**Calculated values of elastic constant C44 and maximum zone-centre phonon frequency without LO shift for crystals of space group R3m that contain arsenic**

For 12 crystals of space group R3m that contain arsenic, the elastic constant C44 and maximum zone-centre phonon frequency without LO shift were calculated with PET-OMat-S, using UPET, and are given in the following table.

| crystal | C44 (GPa) | max. phonon at Γ, no LO shift (cm⁻¹) |
|---|---|---|
| In5Sb4As | 15 | 194 |
| Ga2In3Sb4As | 19 | 228 |
| Ga5Sb4As | 26 | 238 |
| Zr2Co2SbAs | 86 | 254 |
| AlIn6Sb3As4 | 20 | 302 |
| Al5Sb4As | 26 | 347 |
| Al2GaIn2As5 | 28 | 354 |
| Al4CoAs4Se | 26 | 363 |
| AlIn6As3P4 | 26 | 416 |
| Al3Ga2As4P | 36 | 422 |
| InBAsP | 41 | 692 |
| B4As2PN | 78 | 953 |

A higher elastic constant C44 goes, as a rule, with a higher maximum zone-centre phonon frequency without LO shift. The tendency does not hold for Zr2Co2SbAs and AlIn6As3P4. With an elastic constant C44 of 86 GPa, Zr2Co2SbAs exceeds AlIn6As3P4 (26 GPa), but the maximum zone-centre phonon frequency without LO shift of Zr2Co2SbAs, 254 cm⁻¹, is lower than that of AlIn6As3P4, 416 cm⁻¹. The highest maximum zone-centre phonon frequency without LO shift in the table belongs to B4As2PN, with 953 cm⁻¹, and the lowest to In5Sb4As, with 194 cm⁻¹. Averaged over the 4 crystals that contain phosphorus, the maximum zone-centre phonon frequency without LO shift is 621 cm⁻¹, compared with 285 cm⁻¹ for the others. Descending the group in the series Al5Sb4As 347 cm⁻¹, Ga5Sb4As 238 cm⁻¹, In5Sb4As 194 cm⁻¹, the maximum zone-centre phonon frequency without LO shift drops from each member to the next.